### Data memo: electron affinity, ionisation energy and band gap of films with (110) faces

Scope: 9 films with (110) faces. Quantities: electron affinity, ionisation energy and band gap. Method: PBEsol+D3(BJ), run in SIESTA.

```
crystal       crystal structure                    film  electron affinity (eV)  ionisation energy (eV)  band gap (eV)
CaSO4(110)                F-43m                   6.0 Å                    2.07                    7.47           5.40
ZnSe(110)           zinc blende                   6.0 Å                    3.67                    5.74           2.07
HgS(110)            zinc blende                  12.5 Å                    4.99                    5.64           0.65
ZnO(110)              rock salt                  15.1 Å                    4.72                    4.94           0.22
In2SbP(110)                   –   9 Å, P at the surface                    4.22                    4.82           0.61
In2SbAs(110)                  –  9 Å, As at the surface                    3.97                    4.71           0.73
InSb(110)                     –  9 Å, Sb at the surface                    3.69                    4.48           0.79
MgZnO2(110)              P4/mmm                   8.5 Å                    2.87                    4.40           1.53
MgO(110)              rock salt                   7.5 Å                    2.43                    4.33           1.90
```

Crystals with a larger electron affinity mostly have a smaller band gap. ZnSe(110) departs from the tendency relative to MgZnO2(110): a larger electron affinity (3.67 eV against 2.87 eV) with a larger band gap (2.07 eV against 1.53 eV). Of all entries, CaSO4(110) has the largest band gap (5.40 eV). The smallest belongs to ZnO(110) (0.22 eV).